Films with (001) faces and their calculated electron affinity and band gap

The electron affinity and band gap given below for 6 films with (001) faces come from calculations with PBE+D3 in CP2K 2026.2. The crystal structures had been relaxed beforehand with r2SCAN.

```
crystal       crystal structure                     film  electron affinity (eV)  band gap (eV)
CuAgCl2(001)                  –  11 Å, Cu at the surface                     4.9          0.217
AgCl(001)                     –  11 Å, Ag at the surface                     4.5          1.116
NaAgCl2(001)                  –  11 Å, Na at the surface                     3.0          1.800
LiAgCl2(001)                  –  11 Å, Li at the surface                     3.4          2.049
CsGaS2(001)                C2/c                    5.5 Å                     1.9          2.877
SiGeO4(001)                P2_1                   21.1 Å                     5.1          2.920
```

We see no clear connection between the band gap and the electron affinity among these crystals. CsGaS2(001) and SiGeO4(001) have nearly the same band gap (2.877 eV and 2.920 eV), yet their electron affinity differs clearly, 1.9 eV against 5.1 eV.